## Effective electron mass and refractive index of crystals that contain tantalum

The table below lists the effective electron mass and refractive index of 12 crystals that contain tantalum, calculated with PBEsol in VASP 6.6.1.

| crystal | structure | electron mass (mₑ) | long-wavelength refractive index |
|---|---|---|---|
| Sr2ScTaO6 | R-3 | 0.735 | 2.179 |
| ScTaO4 | Pc | 1.217 | 2.371 |
| TaNbAg2O6 | R-3 | 0.443 | 2.780 |
| Ta2PbO6 | P-31m | 0.895 | 2.281 |
| Li2TaPO6 | R3 | 1.342 | 2.159 |
| TaSbO5 | Pmc2_1 | 0.474 | 2.163 |
| Ba2TaSbO6 | R-3 | 0.461 | 2.496 |
| Ba2TaBiO6 | C2/m | 0.473 | 2.387 |
| NaTaO3 | Pnma | 1.370 | 2.311 |
| ScTaPb2O6 | Pmm2 | 0.315 | 2.536 |
| K2TaNbO6 | Amm2 | 0.447 | 2.394 |
| Ta2O5 | Pmmn | 0.410 | 2.343 |

A larger effective electron mass tends to come with a lower refractive index in this table. It does not hold for ScTaO4 and TaSbO5. Here the crystal with the larger effective electron mass, ScTaO4 (1.217 mₑ against 0.474 mₑ), is also the one whose refractive index is higher (2.371 against 2.163). NaTaO3 has the largest effective electron mass in the table, at 1.370 mₑ, and ScTaPb2O6 the smallest, at 0.315 mₑ.